This brief covers 11 crystals of space group I-4m2. The band gaps in the table come from my HSEsol calculations in VASP. Before these calculations, all structures were relaxed with LDA. The column for mean atomic mass is derived from each formula, not computed.

```
crystal	band gap (eV)	mean atomic mass (u)
ScTaSi2O8	5.40	34
LaNbSi2O8	3.82	35
LaNbSiGeO8	4.00	38
LaNbGe2O8	3.97	42
LuTaSi2O8	5.22	45
HfTiO4	3.76	48
Al3Sb2As	1.60	67
HfWO4	0.00	71
Ga3Sb2As	0.86	88
In3Sb2As	0.33	110
GeSb2Te4	0.00	118
```

I see a tendency for a larger band gap to go with a lower mean atomic mass. It is not without exceptions. LuTaSi2O8 and LaNbSi2O8 do not fit the tendency. With 5.22 eV against 3.82 eV, LuTaSi2O8 has the larger band gap, while its mean atomic mass of 45 u is higher than the 35 u of LaNbSi2O8. Down the group, the band gap drops step by step: Al3Sb2As 1.60 eV, Ga3Sb2As 0.86 eV, In3Sb2As 0.33 eV.